Computed bulk modulus, lattice parameter a, elastic constant C44 and density for crystals of space group Pm-3n

What follows is a set of 8 crystals of space group Pm-3n, with the bulk modulus, lattice parameter a, elastic constant C44 and density of each worked out by calculation with PET-OMAD-S in UPET.

| crystal | bulk modulus (GPa) | a (Å) | C44 (GPa) | density (g/cm³) |
|---|---|---|---|---|
| Zr3Al | 92.92 | 5.478 | 27.9 | 6.1 |
| Zr3Sn | 95.17 | 5.560 | 20.3 | 7.6 |
| Nb3Al | 138.83 | 5.146 | 36.7 | 7.5 |
| Ta3Al | 168.51 | 5.148 | 47.5 | 13.9 |
| Ta3Sn | 179.16 | 5.253 | 41.8 | 15.2 |
| Nb3Pt | 197.52 | 5.132 | 58.8 | 11.6 |
| Mo3Ge | 233.54 | 4.905 | 99.6 | 10.1 |
| Mo3Si | 247.80 | 4.860 | 114.1 | 9.1 |

Mo3Si has the highest bulk modulus in the table, 247.80 GPa, and Zr3Al the lowest bulk modulus, 92.92 GPa. As a loose trend, the elastic constant C44 is higher in those crystals whose bulk modulus is higher. The trend is not without exceptions. The bulk modulus of Zr3Sn is higher than that of Zr3Al, 95.17 GPa compared with 92.92 GPa, but the elastic constant C44 of Zr3Sn is lower: 20.3 GPa against 27.9 GPa.